Calculated maximum zone-centre phonon frequency without LO shift, heat capacity at 300 K and c-axis thermal expansion coefficient at 300 K of crystals of space group P6/mmm

The values in the table below are the maximum zone-centre phonon frequency without LO shift, heat capacity at 300 K and c-axis thermal expansion coefficient at 300 K of 7 crystals of space group P6/mmm, calculated with PBEsol using VASP 6.6.1.

```
crystal  max. phonon at Γ, no LO shift (cm⁻¹)  isobaric heat capacity at 300 K (J/(K·mol of atoms))  c-axis thermal expansion coefficient at 300 K (×10⁻⁶/K)
AlB2                                      987                                                 16.22                                                       15
VB2                                       945                                                 15.20                                                        9
InNi                                      249                                                 24.48                                                       12
CaPt5                                     237                                                 24.86                                                        9
TaGa2                                     212                                                 24.84                                                       17
NaHg2                                     127                                                 26.80                                                       80
LaHg2                                     121                                                 26.20                                                       47
```

The maximum zone-centre phonon frequency without LO shift ranges from 121 cm⁻¹ for LaHg2 up to 987 cm⁻¹ for AlB2. The heat capacity at 300 K and the maximum zone-centre phonon frequency without LO shift broadly run against each other here, so that a higher heat capacity at 300 K usually comes with a lower maximum zone-centre phonon frequency without LO shift. AlB2 and VB2 go against the trend. With a heat capacity at 300 K of 16.22 J/(K·mol of atoms), AlB2 lies above VB2 at 15.20 J/(K·mol of atoms), while its maximum zone-centre phonon frequency without LO shift is higher, at 987 cm⁻¹ against 945 cm⁻¹.